VASP calculations with PBE+U supplied the band gap on the k-point mesh, formation energy and volume per atom of the 10 crystals that contain potassium tabulated below. Zero stands for any gap under 0.1 eV.

\begin{tabular}{lrrrr}
\hline
crystal & structure & gap on the k-point mesh (eV) & formation energy (eV/atom) & volume per atom (Å³) \\
\hline
KNaMnF5 & C2/m & 1.00 & -2.94 & 15.5 \\
K2GaNiF7 & Imma & 5.12 & -2.88 & 14.6 \\
K2Ta4Co2O13 & C2/m & 2.72 & -2.84 & 14.3 \\
KV3AlO8 & Cm & 0.86 & -2.60 & 11.2 \\
KFeRuF6 & Imma & 0.00 & -2.41 & 16.3 \\
K2Cr2Bi2O7 & C2/m & 1.17 & -1.77 & 20.6 \\
K2NaMn2O4 & Fddd & 0.00 & -1.76 & 16.5 \\
K3Mn2BiO6 & Fddd & 0.58 & -1.72 & 15.0 \\
K5VFe2O6 & I-42d & 1.18 & -1.71 & 19.1 \\
K3GdAs2S8 & C2/c & 1.75 & -1.19 & 29.4 \\
\hline
\end{tabular}

Sorting the table by band gap on the k-point mesh does not bring the formation energies into any clear order. The 3 crystals that contain manganese have a mean band gap on the k-point mesh of 0.53 eV. The others average 1.83 eV.